The table below lists the net spin moments per atom of 9 crystals that contain manganese, calculated with PW91 in SIESTA. Structural relaxation had been done earlier, with PBEsol. The column for mean atomic mass needs no calculation, since it follows from the chemical formula.

\begin{tabular}{lrrr}
\hline
crystal & structure & net moment per atom (μB) & mean atomic mass (u) \\
\hline
MnIn4FeO8 & F-43m & 0.7 & 49.86 \\
MnCo2Sb & Heusler & 1.5 & 73.64 \\
LaMnPS & P4/nmm & 0.4 & 64.22 \\
MnCoNi2 & Pmmm & 0.0 & 57.81 \\
MnZnS2 & Cm & 0.0 & 46.11 \\
MnO2 & Fd-3m & 1.0 & 28.98 \\
MnFe3 & P4/mmm & 1.8 & 55.62 \\
Mn6ZnGeC2 & P4/mmm & 0.9 & 49.17 \\
Mn4CdS5 & R-3m & 1.8 & 49.25 \\
\hline
\end{tabular}

For the crystals listed, the net spin moment per atom and the mean atomic mass appear to be unrelated in any clear way.